# Calculated maximum gap near the Fermi level and maximum atomic spin moment for point defects in crystals that contain oxygen

This table gathers the maximum gap near the Fermi level and maximum atomic spin moment of 10 point defects in crystals that contain oxygen, all computed at the AM05 level with SIESTA 5.4.2. Relaxation of the crystal structures preceded these calculations and was carried out with r2SCAN.

| crystal | crystal structure | defect | max. gap near the Fermi level (eV) | max. spin moment of an atom (μB) |
|---|---|---|---|---|
| Mg2ZnO3 | P-6m2 | Au-doped, cell of 48 atoms | 0.83 | 0.43 |
| SnSiO4 | C222_1 | Bi-doped, cell of 24 atoms | 1.99 | 0.28 |
| CaCO3 | R-3c | F-doped, cell of 40 atoms | 4.43 | 0.55 |
| Na2NiO2 | Immm | Na-on-Ni antisite, cell of 35 atoms | 0.63 | 0.17 |
| HfO2 | Pca2_1 | Cu-doped, cell of 24 atoms | 3.69 | 0.30 |
| NbAlO4 | I-4m2 | Al-on-Nb antisite, cell of 30 atoms | 2.11 | 0.61 |
| TiVO3 | R3c | Mg-doped, cell of 40 atoms | 0.26 | 1.93 |
| WMoO6 | P4cc | N-doped, cell of 32 atoms | 0.30 | 0.62 |
| SrSnO3 | R-3 | V-doped, cell of 30 atoms | 2.00 | 0.91 |
| YAlO3 | Pnma | Al vacancy, cell of 39 atoms | 5.41 | 0.43 |

The maximum gap near the Fermi level does not appear to follow the maximum atomic spin moment in any recognisable way here. Among these crystals, the Al vacancy in YAlO3 has the largest maximum gap near the Fermi level, at 5.41 eV, and Mg-doped TiVO3 the smallest, at 0.26 eV.